For 7 films with (100) faces that contain gallium, the work function and density of states near the Fermi level have been calculated with LDA, using VASP. The results are collected in the table below. All calculations start from structures that had previously been relaxed with PBEsol.

```
crystal         crystal structure                     film  work function (eV)  DOS within 0.2 eV of the Fermi level (states/eV per atom)
GaSb(100)                   I-4m2                   10.9 Å                4.61                                                      0.435
Ta9Ga4Pb2(100)                  –  10 Å, Pb at the surface                4.37                                                      0.621
Zr3Ga2(100)                P4/mbm                    3.6 Å                4.05                                                      1.586
MnGaNi2(100)               I4/mmm                    3.7 Å                4.60                                                      0.626
TiGa3(100)                 I4/mmm                    7.5 Å                4.63                                                      0.743
Al6Ga(100)                   C2/m                   14.1 Å                4.15                                                      0.428
Ta3Ga2(100)                     –  10 Å, Ga at the surface                4.65                                                      0.675
```

The values of density of states near the Fermi level are bounded by those of Zr3Ga2(100) and Al6Ga(100), at 1.586 states/eV per atom and 0.428 states/eV per atom respectively. For these crystals, work function and density of states near the Fermi level appear to vary independently of each other.